Films that contain aluminium: minimum direct gap and electron affinity

The table below lists the minimum direct gap and electron affinity of 12 films that contain aluminium, all calculated with PBE in VASP. The atomic positions and cell shapes were optimized in advance with another method, LDA.

```
crystal          crystal structure    film  minimum direct gap (eV)  electron affinity (eV)
YSc2AlN4(11-20)                R3m   7.9 Å                     0.71                    2.52
AlN(110)               zinc blende  18.5 Å                     2.93                    2.72
YScAlN3(11-20)                P3m1   4.7 Å                     0.66                    2.74
NaAlSeS(11-20)                 R3m   5.4 Å                     1.73                    2.82
Sc2AlN3(001)                  Cmcm   8.7 Å                     0.64                    2.88
Al2CO(11-20)                 P-6m2   3.4 Å                     2.49                    3.24
GaAlAs2(010)                    Cm   9.9 Å                     1.66                    3.88
AlIn2Sb3(11-20)               P3m1   9.0 Å                     1.16                    3.91
AlGaSbAs(11-20)               P3m1   8.3 Å                     1.40                    3.96
Al2InSb3(11-20)               P3m1   8.8 Å                     1.12                    4.03
AlBAs2(11-20)                  R3m  16.4 Å                     0.67                    4.40
AlGaO3(001)                   C2/m  11.0 Å                     1.77                    5.11
```

Among the crystals in the table, AlGaO3(001) has the largest electron affinity, at 5.11 eV, and YSc2AlN4(11-20) the smallest, at 2.52 eV. For the crystals listed, the electron affinity and the minimum direct gap appear to vary independently of each other.